Calculations with PBEsol in Quantum ESPRESSO yield the defect formation energy and maximum gap near the Fermi level for 12 oxygen interstitials. These values make up the table.

| crystal | crystal structure | defect | defect formation energy (eV) | max. gap near the Fermi level (eV) |
|---|---|---|---|---|
| Sr3TaAl3Si2O14 | P321 | O interstitial, cell of 47 atoms | 1.185 | 4.297 |
| Si3GeO8 | C2 | O interstitial, cell of 25 atoms | 1.706 | 3.933 |
| Zr3TiO8 | I-42m | O interstitial, cell of 25 atoms | 1.671 | 3.056 |
| Mg2SiSnO6 | R3 | O interstitial, cell of 41 atoms | 2.295 | 2.932 |
| LiNbO3 | R3c | O interstitial, cell of 41 atoms | 1.542 | 2.730 |
| Na2Be3S4 | P-6m2 | O interstitial, cell of 28 atoms | -2.367 | 2.479 |
| AlGa2N3 | Imm2 | O interstitial, cell of 31 atoms | 1.315 | 2.293 |
| CaSeO4 | P6_222 | O interstitial, cell of 37 atoms | 1.955 | 2.271 |
| Be4CdSe2S3 | R3m | O interstitial, cell of 31 atoms | -0.917 | 1.440 |
| GaInO3 | R-3 | O interstitial, cell of 41 atoms | 2.102 | 1.307 |
| WO3 | P4/nmm | O interstitial, cell of 33 atoms | 3.371 | 0.339 |
| MgGeN2 | P3m1 | O interstitial, +2% biaxial strain in the (0001) plane, cell of 37 atoms | -0.421 | 0.276 |

Sorting the crystals by maximum gap near the Fermi level leaves their defect formation energies without a recognizable pattern. Of all crystals in the table, the O interstitial in Sr3TaAl3Si2O14 has the largest maximum gap near the Fermi level, at 4.297 eV. The smallest maximum gap near the Fermi level belongs to the O interstitial in MgGeN2, at 0.276 eV. The defects are taken as neutral. Any atom added or removed is exchanged with its pure element.